Calculations with RPBE in SIESTA 5.4.2 gave the volume per atom and density of 8 crystals that contain silicon, which are collected in the table. The column for mean atomic mass is obtained from the formula of each crystal and not from the calculations.

| crystal | structure | volume per atom (Å³) | mean atomic mass (u) | density (g/cm³) |
|---|---|---|---|---|
| Co2Ni2Si3Ge | Pm | 12.7 | 49 | 6.391 |
| Si3SnO8 | C2 | 15.6 | 28 | 2.939 |
| Ni2PdPtSi4 | Pm | 14.1 | 66 | 7.818 |
| Co2Pt2Si3Ge | Pm | 14.2 | 83 | 9.746 |
| Ta3NiSi4 | Pm | 15.0 | 89 | 9.877 |
| HfSiC2 | P-4m2 | 13.5 | 58 | 7.065 |
| PdPtSi2 | Pm | 15.5 | 89 | 9.561 |
| Co2Pd2Si3Ge | Pm | 14.0 | 61 | 7.225 |

A higher mean atomic mass mostly goes together with a higher density in this table. An exception is found in PdPtSi2 and Co2Pt2Si3Ge: the mean atomic mass of PdPtSi2 is higher (89 u against 83 u), but its density of 9.561 g/cm³ is lower than the 9.746 g/cm³ of Co2Pt2Si3Ge.